Calculated Poisson's ratio and minimum optical phonon frequency of crystals of space group R-3m that contain chlorine

For each of 10 crystals of space group R-3m that contain chlorine, the table lists the Poisson's ratio and minimum optical phonon frequency. These are computed values, obtained with PET-OMAD-S as implemented in UPET 0.3.1.

| crystal | Poisson's ratio | min. optical phonon at Γ (cm⁻¹) |
|---|---|---|
| Ca2NCl | 0.2289 | 132.8 |
| Sr2NCl | 0.2484 | 107.1 |
| Ca2PCl | 0.2462 | 93.9 |
| K2HCl | 0.2406 | 90.3 |
| Ca2AsCl | 0.2196 | 82.4 |
| Ba2NCl | 0.3026 | 63.8 |
| Li4AgCl5 | 0.2903 | 49.7 |
| Na4TlBrCl4 | 0.2643 | 32.0 |
| SrNiCl6 | 0.2853 | −40.3 |
| Sn2NCl | 0.3530 | −45.9 |

There is a tendency for the minimum optical phonon frequency to be lower when the Poisson's ratio is higher. One exception is Sr2NCl. Its Poisson's ratio is higher than that of Ca2AsCl (0.2484 against 0.2196), and still its minimum optical phonon frequency, at 107.1 cm⁻¹, is higher than that of Ca2AsCl, at 82.4 cm⁻¹.

By convention, imaginary phonon frequencies are listed in the table as negative numbers. Any such entry indicates that the structure, as built here, is not stable.